### Defect formation energy and outward shift of the neighbours for a set of selenium vacancies in crystals that contain sulfur

The defect formation energy and outward shift of the neighbours of 10 selenium vacancies in crystals that contain sulfur were calculated with PET-OMat-S+D3(BJ) in UPET 0.3.1, and the results are collected in the following table.

| crystal | crystal structure | defect | defect formation energy (eV) | mean outward shift of neighbours (Å) |
|---|---|---|---|---|
| Hf3Se5S | P3m1 | Se vacancy (site 3 of 5), cell of 62 atoms | 3.04 | 0.32 |
| Mo4Se7S | Pm | Se vacancy (site 2 of 7), cell of 23 atoms | 3.25 | -0.02 |
| W3MoSe4S4 | Pm | Se vacancy (site 1 of 4), cell of 23 atoms | 3.08 | -0.02 |
| Al8Se5S3 | P3m1 | Se vacancy (site 5 of 5), cell of 47 atoms | 3.09 | -0.33 |
| Hf2Sn2Se5S3 | Pm | Se vacancy (site 4 of 5), cell of 23 atoms | 1.98 | 0.06 |
| HfSeS | P2_1/m | Se vacancy, cell of 23 atoms | 3.11 | 0.29 |
| Mo2Se3S | P3m1 | Se vacancy (site 3 of 3), cell of 23 atoms | 3.11 | 0.00 |
| GaIn3Se2S2 | P3m1 | Se vacancy (site 2 of 2), cell of 31 atoms | 2.00 | -0.29 |
| MoSeS | Cm | Se vacancy (site 2 of 3), cell of 26 atoms | 2.99 | 0.00 |
| SnSeS | P3m1 | Se vacancy, +0.8% biaxial strain in the (0001) plane, cell of 26 atoms | 1.66 | 0.25 |

The defect formation energy shows no systematic dependence on the outward shift of the neighbours for these crystals. For the crystals that contain hafnium, 3 in number, the outward shift of the neighbours averages 0.22 Å. The others average -0.06 Å.

Only neutral defects are treated, and their energies assume that atoms are exchanged with the pure elements.